# Mean nearest-neighbour distance, elastic constant C11, Young's modulus and elastic constant C44 of crystals of two elements

Below are the mean nearest-neighbour distance, elastic constant C11, Young's modulus and elastic constant C44 of 16 crystals of two elements. All values come from PBEsol calculations run in the unnamed code.

```
crystal,mean nearest-neighbour distance (Å),C11 (GPa),Young's modulus (GPa),C44 (GPa)
RbO2 (I4/mmm),1.798,37,20.8,1
LuMg3 (Cu3Au type),3.228,46,42.1,42
LaCd (CsCl type),3.345,58,48.6,36
GaBi (zinc blende),2.743,61,53.9,27
GePb (wurtzite),2.731,69,50.3,17
Th3Al2 (P4/mbm),3.002,117,95.2,53
NiSe (P4_2/mmc),2.295,145,35.9,4
CuO (wurtzite),1.893,159,61.2,19
Al4Pt (I4/mmm),2.733,162,128.2,47
Al2S3 (R-3c),2.371,183,142.7,52
NbAu3 (P4/mmm),2.863,236,133.3,69
ZrO2 (P4_2/mnm),2.097,254,246.9,94
Nb8Ru (I4/mmm),2.772,308,160.3,47
Rh7Sn (Fm-3m),2.714,389,348.7,175
Pt3Re (I4/mmm),2.732,479,404.6,196
Ta2Re3 (R-3m),2.717,524,391.6,151
```

Of all entries, Pt3Re has the highest elastic constant C44 (196 GPa) and RbO2 the lowest (1 GPa). Across the table, the elastic constant C44 tends to be higher in crystals whose Young's modulus is higher. Compare CuO and LuMg3: the Young's modulus is 61.2 GPa for CuO and 42.1 GPa for LuMg3, while the elastic constant C44 is 19 GPa and 42 GPa. So the crystal with the higher Young's modulus here has the lower elastic constant C44. Nb8Ru and Th3Al2 also break the tendency: Nb8Ru has the higher Young's modulus (160.3 GPa against 95.2 GPa), yet its elastic constant C44 is lower (47 GPa against 53 GPa).